We calculate the density and volume per atom of 10 crystals of space group R-3m. We use HSE06 and run the calculations in the unnamed code. The table below shows the results. The column of mean atomic mass needs no calculation. The formula determines it.

```
crystal  density (g/cm³)  mean atomic mass (u)  volume per atom (Å³)
Sb                 6.487                121.76                  31.2
NbIn               8.328                103.86                  20.7
SrPd4O8            5.439                 49.33                  15.1
CaPd4O8            5.370                 45.67                  14.1
CdCN2              4.748                 38.11                  13.3
MgPd4O8            5.950                 44.46                  12.4
Hf4C3O            12.832                 95.75                  12.4
MgCN2              2.448                 16.08                  10.9
ZnCN2              4.064                 26.35                  10.8
V4C3O              6.024                 31.98                   8.8
```

At the top of the volume per atom scale stands Sb, with 31.2 Å³. At the bottom stands V4C3O, with 8.8 Å³. The mean atomic mass and the volume per atom tend to rise together. A higher mean atomic mass usually goes with a larger volume per atom. An exception is Hf4C3O against CaPd4O8. Its mean atomic mass is higher (95.75 u against 45.67 u), yet its volume per atom is smaller (12.4 Å³ against 14.1 Å³). Another exception comes from V4C3O and MgCN2. The mean atomic mass of V4C3O is 31.98 u, and that of MgCN2 is 16.08 u. So V4C3O has the higher mean atomic mass. Still, its volume per atom of 8.8 Å³ is smaller than the 10.9 Å³ of MgCN2. The 5 crystals that contain carbon have a mean volume per atom of 11.2 Å³. The others have a mean of 18.7 Å³. The series MgPd4O8 12.4 Å³, CaPd4O8 14.1 Å³, SrPd4O8 15.1 Å³ changes one element down a group. The volume per atom grows at every step.